# Films that contain titanium and their calculated density of states near the Fermi level and work function

Gathered in the table are 10 films that contain titanium, together with their density of states near the Fermi level and work function as calculated with CP2K 2026.2 using PBE. The crystal structures used here had previously been relaxed with PBEsol.

<table>
<tr><th>crystal</th><th>crystal structure</th><th>film</th><th>DOS within 0.2 eV of the Fermi level (states/eV per atom)</th><th>work function (eV)</th></tr>
<tr><td>Ti2NbAl3(10-10)</td><td>P-3m1</td><td>7.8 Å</td><td>0.9</td><td>4.0</td></tr>
<tr><td>Ti2NO(11-20)</td><td>R-3m</td><td>7.5 Å</td><td>0.7</td><td>3.0</td></tr>
<tr><td>Ti5Al3Si2(110)</td><td>–</td><td>10 Å, Si at the surface</td><td>0.8</td><td>3.7</td></tr>
<tr><td>Ti2NbW3C6(010)</td><td>C2/m</td><td>13.8 Å</td><td>0.4</td><td>4.3</td></tr>
<tr><td>TiSi(010)</td><td>Cmmm</td><td>10.3 Å</td><td>0.7</td><td>3.7</td></tr>
<tr><td>TiCrSb2(11-20)</td><td>P-3m1</td><td>4.0 Å</td><td>1.1</td><td>4.9</td></tr>
<tr><td>TiSi2(100)</td><td>–</td><td>7 Å, Ti at the surface</td><td>0.6</td><td>4.0</td></tr>
<tr><td>TiTaSi2Ge2(100)</td><td>C2</td><td>10.6 Å</td><td>0.5</td><td>4.4</td></tr>
<tr><td>HfTiSi2(100)</td><td>Pmn2_1</td><td>3.7 Å</td><td>0.7</td><td>4.2</td></tr>
<tr><td>HfTiB2(100)</td><td>Pmn2_1</td><td>9.4 Å</td><td>0.6</td><td>3.7</td></tr>
</table>

The largest work function in the set belongs to TiCrSb2(11-20) (4.9 eV), and the smallest to Ti2NO(11-20) (3.0 eV). The work functions do not follow the densities of states near the Fermi level in any recognisable way across these crystals.